In this round I calculated mean nearest-neighbour distances for 19 crystals that contain germanium using VASP 6.6.1 with PBE, and I list the values here. The mean atomic mass in the table is not a calculated result. It follows directly from the formula of each crystal.

\begin{tabular}{lrrr}
\hline
crystal & structure & mean atomic mass (u) & mean nearest-neighbour distance (Å) \\
\hline
GeSnSb2Te5 & Cm & 119.2 & 2.909 \\
CsGeBr3 & R3m & 89.1 & 2.858 \\
Ge3SnS4 & Cmmm & 58.1 & 2.737 \\
VMo3Si4Ge4 & Imm2 & 61.8 & 2.624 \\
PtRuSiGe & P4mm & 99.2 & 2.572 \\
LiBe2GeSn & P4/nmm & 43.3 & 2.539 \\
Pt2SiGe & Pm & 122.7 & 2.489 \\
SrGeTeS6 & P312 & 53.4 & 2.484 \\
CoPt3Ge4 & Pm & 116.8 & 2.454 \\
Si5Ge6Sn & P3m1 & 57.9 & 2.437 \\
Si6GePb & P3m1 & 56.0 & 2.416 \\
Cu2GeS3 & Cc & 49.3 & 2.274 \\
ZrSi2Ge2C & P3m1 & 50.8 & 2.227 \\
BaZr2GeO6 & Pmm2 & 48.8 & 2.139 \\
Zr6HfGeO16 & C2 & 43.9 & 1.999 \\
Ge5C3 & Amm2 & 49.9 & 1.991 \\
Si3GeC4 & P-43m & 25.6 & 1.912 \\
Zr3Ge3N8 & R3 & 43.1 & 1.906 \\
ZrGe3O8 & P-4m2 & 36.4 & 1.889 \\
\hline
\end{tabular}

GeSnSb2Te5 comes out with the largest mean nearest-neighbour distance in the table, 2.909 Å, while the smallest mean nearest-neighbour distance, 1.889 Å, belongs to ZrGe3O8. As far as I can see, the mean nearest-neighbour distance tends to follow the mean atomic mass: where the mean atomic mass is higher, the mean nearest-neighbour distance is usually larger too. The trend does not hold for Si6GePb and LiBe2GeSn. Although the mean atomic mass of Si6GePb is higher (56.0 u compared with 43.3 u), its mean nearest-neighbour distance of 2.416 Å is smaller than the 2.539 Å of LiBe2GeSn. I also found Pt2SiGe and CsGeBr3 to go against the trend. The mean atomic mass of Pt2SiGe is higher, at 122.7 u compared with 89.1 u for CsGeBr3, but its mean nearest-neighbour distance is smaller, at 2.489 Å against 2.858 Å. I compared LiBe2GeSn and Zr6HfGeO16, whose mean atomic mass is almost the same at 43.3 u and 43.9 u. Their mean nearest-neighbour distance, however, is clearly different, 2.539 Å for the first and 1.999 Å for the second.